### Table of maximum shift of a host atom, outward shift of the neighbours and defect formation energy for point defects in crystals that contain oxygen

The table lists the maximum shift of a host atom, outward shift of the neighbours and defect formation energy of 10 point defects in crystals that contain oxygen. All values were calculated with MACE-MPA-0 in MACE.

| crystal | crystal structure | defect | max. shift of a host atom (Å) | mean outward shift of neighbours (Å) | defect formation energy (eV) |
|---|---|---|---|---|---|
| Cu3AgO2 | R-3m | Ag vacancy, cell of 23 atoms | 0.189 | −0.19 | −0.121 |
| SiGeO4 | Pmn2_1 | Ge vacancy, cell of 47 atoms | 0.127 | 0.05 | 9.951 |
| MgZn3O4 | Pm-3m | Zn-on-Mg antisite, cell of 32 atoms | 0.023 | 0.02 | 2.898 |
| MgSiO3 | Pnma | O vacancy (3-fold site), cell of 39 atoms | 0.201 | 0.08 | 6.631 |
| BaTiO3 | Amm2 | Ti vacancy, cell of 29 atoms | 0.393 | 0.22 | 13.473 |
| HfGe2SnO8 | Cmm2 | O vacancy (site 4 of 4), cell of 23 atoms | 0.376 | 0.07 | 3.859 |
| ZnSb2O6 | P4_2/mnm | O vacancy (site 2 of 2), cell of 35 atoms | 0.211 | 0.12 | 3.300 |
| Nb2O5 | – | O vacancy (site 4 of 5), sheet, cell of 27 atoms | 0.246 | 0.24 | 4.430 |
| Zr2HfTiO8 | P-42m | Ti-on-Zr antisite, cell of 24 atoms | 0.195 | −0.02 | 1.730 |
| SnSiO4 | Cmmm | Sn-on-Si antisite, cell of 24 atoms | 0.220 | 0.19 | 3.111 |

The Ti vacancy in BaTiO3 has the largest maximum shift of a host atom in the table, at 0.393 Å. The Zn-on-Mg antisite in MgZn3O4 has the smallest maximum shift of a host atom, at 0.023 Å. There is a trend in the table. Crystals with a larger maximum shift of a host atom tend to have a larger outward shift of the neighbours. The Ag vacancy in Cu3AgO2 and the Zn-on-Mg antisite in MgZn3O4 go against this trend. The maximum shift of a host atom of the Ag vacancy in Cu3AgO2 is larger (0.189 Å against 0.023 Å). But its outward shift of the neighbours is smaller (−0.19 Å against 0.02 Å). Each defect is neutral. Its energy is for atoms taken from or given to the pure elements.